VASP calculations with r2SCAN gave the change in volume per atom and distance to the site's neighbours of the 14 point defects in crystals that contain mercury in the table.

```
crystal,crystal structure,defect,change in volume (%),mean distance to neighbours (Å)
Hg3Te2Se,I-4m2,"I-doped, cell of 30 atoms",2.832,3.197
HgTe,zinc blende,25% I,8.442,3.169
TaHg3,Cu3Au type,16.7% Pb,3.783,3.084
ZnHgS2,P2,16.7% I,9.228,2.990
MgHg3Te4,I-42m,"Cd-doped, cell of 32 atoms",-0.062,2.840
Cd3Hg2Te3Se2,R3m,"In-doped, cell of 30 atoms",0.875,2.816
Mg4HgS5,R3m,"Cl-doped, cell of 30 atoms",1.858,2.800
Cd2Hg3Te3Se2,Cm,"Sb-doped, cell of 30 atoms",0.848,2.744
Hg4Te3Se,P-43m,"Sb-doped, cell of 32 atoms",0.558,2.728
KHgAs,P6_3/mmc,"In-doped, cell of 24 atoms",1.085,2.637
Zn3Hg3Te5S,P3m1,16.7% Cu,-1.318,2.607
Zn2Cd3HgS6,Cm,"In-doped, cell of 36 atoms",0.998,2.491
Cd5HgTe3S3,P3m1,"P-doped, cell of 36 atoms",-2.105,2.490
Hg4Se3S,P3m1,"P-doped, cell of 32 atoms",-0.482,2.463
```

I-doped Hg3Te2Se has the largest distance to the site's neighbours in the table (3.197 Å), and P-doped Hg4Se3S has the smallest distance to the site's neighbours (2.463 Å). A larger change in volume per atom generally goes with a larger distance to the site's neighbours here, though not in every case. An exception: In-doped KHgAs has a larger change in volume per atom than Cd-doped MgHg3Te4 (1.085 % against -0.062 %), yet its distance to the site's neighbours is smaller (2.637 Å against 2.840 Å). If the table is split, the 6 crystals that contain sulfur come to a mean distance to the site's neighbours of 2.640 Å, the rest to 2.902 Å.